All entries are calculated values: the net spin moment per atom, density and formation energy of 6 crystals of three elements, computed with PBEsol using GPAW.

```json
[
  {"crystal": "MnCuCl4 (Cmmm)", "net moment per atom (μB)": 0.67, "density (g/cm³)": 3.6, "formation energy (eV/atom)": -0.816},
  {"crystal": "FeNiB (Fmmm)", "net moment per atom (μB)": 0.56, "density (g/cm³)": 8.0, "formation energy (eV/atom)": -0.305},
  {"crystal": "Al2Co3Ni3 (P-6m2)", "net moment per atom (μB)": 0.57, "density (g/cm³)": 7.7, "formation energy (eV/atom)": -0.290},
  {"crystal": "TaMnFe4 (P-6m2)", "net moment per atom (μB)": 1.44, "density (g/cm³)": 10.5, "formation energy (eV/atom)": -0.081},
  {"crystal": "Mn3InC (Pm-3m)", "net moment per atom (μB)": 0.85, "density (g/cm³)": 8.4, "formation energy (eV/atom)": -0.021},
  {"crystal": "Co2NiRu (P-6m2)", "net moment per atom (μB)": 0.83, "density (g/cm³)": 10.2, "formation energy (eV/atom)": 0.117}
]
```

Co2NiRu and MnCuCl4 mark the two ends of the formation energy range, at 0.117 eV/atom and -0.816 eV/atom respectively. Density and formation energy are positively correlated in this set: crystals whose density is higher mostly have a higher formation energy. FeNiB and Al2Co3Ni3 run counter to this tendency. With 8.0 g/cm³, FeNiB has a higher density than Al2Co3Ni3 with 7.7 g/cm³, but a lower formation energy: -0.305 eV/atom compared with -0.290 eV/atom.